# Table of lattice parameter a and elastic constant C13 for crystals of space group I-4m2 that contain ruthenium

This table gives the lattice parameter a and elastic constant C13 of 9 crystals of space group I-4m2 that contain ruthenium, as obtained from PET-OMat-S calculations carried out in UPET 0.3.1. Whether all of these crystals can be made is not something these calculations show, and some exist only on paper.

| crystal | a (Å) | C13 (GPa) |
|---|---|---|
| KMnRuAs2 | 3.9216 | 29.7 |
| LaMnRuSi2 | 4.0988 | 80.9 |
| CeFeRuP2 | 3.9643 | 82.9 |
| TiAlAgRu | 3.7785 | 114.2 |
| Ti2Ru2CN | 4.1910 | 127.4 |
| HfNiRuSi2 | 3.8258 | 132.2 |
| NbGa2Ru | 3.9053 | 133.3 |
| TiNiRuSi2 | 3.7752 | 137.1 |
| CoRuB2 | 2.9993 | 234.6 |

Looking down the table, one sees that the lattice parameter a mostly runs opposite to the elastic constant C13: crystals with a higher elastic constant C13 usually have a smaller lattice parameter a. Ti2Ru2CN is an exception to this trend: its elastic constant C13 is higher than that of KMnRuAs2 (127.4 GPa against 29.7 GPa), yet its lattice parameter a is larger (4.1910 Å against 3.9216 Å). At the two ends of the range in lattice parameter a are Ti2Ru2CN, with 4.1910 Å, and CoRuB2, with 2.9993 Å.